Computed lattice parameter c and lattice parameter b across crystals of space group P2/m that contain tin

For 7 crystals of space group P2/m that contain tin, the table gives the lattice parameter c and lattice parameter b. These are calculated values, obtained with PBE in CP2K.

```
crystal,c (Å),b (Å)
HfGe2SnO8,9.343,3.10
HfSn3O8,9.690,3.25
NaLiSn4As4,9.314,4.08
MgSnPb4S6,10.202,4.15
Cu2AuPdSn4,7.413,4.20
Ge3Sn,7.347,4.24
SnPbP2,7.301,4.25
```

As a rough rule in this set, the larger the lattice parameter c, the smaller the lattice parameter b, with some pairs breaking the pattern. There are exceptions, MgSnPb4S6 among them. Its lattice parameter c (10.202 Å) is larger than that of HfGe2SnO8 (9.343 Å), while its lattice parameter b (4.15 Å) is larger than that of HfGe2SnO8 (3.10 Å). Of all entries, SnPbP2 has the largest lattice parameter b (4.25 Å) and HfGe2SnO8 has the smallest lattice parameter b (3.10 Å).